Crystals that contain oxygen: elastic constant C11, elastic constant C12 and transverse speed of sound

Elastic constant C11, elastic constant C12 and transverse speed of sound were calculated for 9 crystals that contain oxygen with N12 in VASP and are collected below.

| crystal | structure | C11 (GPa) | C12 (GPa) | transverse speed of sound (km/s) |
|---|---|---|---|---|
| BaTiO3 | R3m | 249.5 | 70 | 2.849 |
| BaSrTi2O6 | R3m | 270.1 | 83 | 3.130 |
| PbO | rock salt | 166.9 | 61 | 1.902 |
| Rb2KTaNb2O9 | P3m1 | 217.9 | 75 | 2.231 |
| BaO | rock salt | 124.9 | 50 | 2.462 |
| MgTiO3 | R3c | 324.2 | 128 | 4.558 |
| BaTiO3 | cubic perovskite | 310.7 | 112 | 4.300 |
| MgSiO3 | R3c | 495.9 | 163 | 6.164 |
| BaSiO3 | cubic perovskite | 288.8 | 162 | 4.509 |

Crystals with a higher elastic constant C11 mostly have a higher transverse speed of sound as well. Exception: PbO has the higher elastic constant C11 (166.9 GPa vs 124.9 GPa for BaO), but its transverse speed of sound is lower (1.902 km/s vs 2.462 km/s). Range of transverse speed of sound: from 1.902 km/s for PbO to 6.164 km/s for MgSiO3.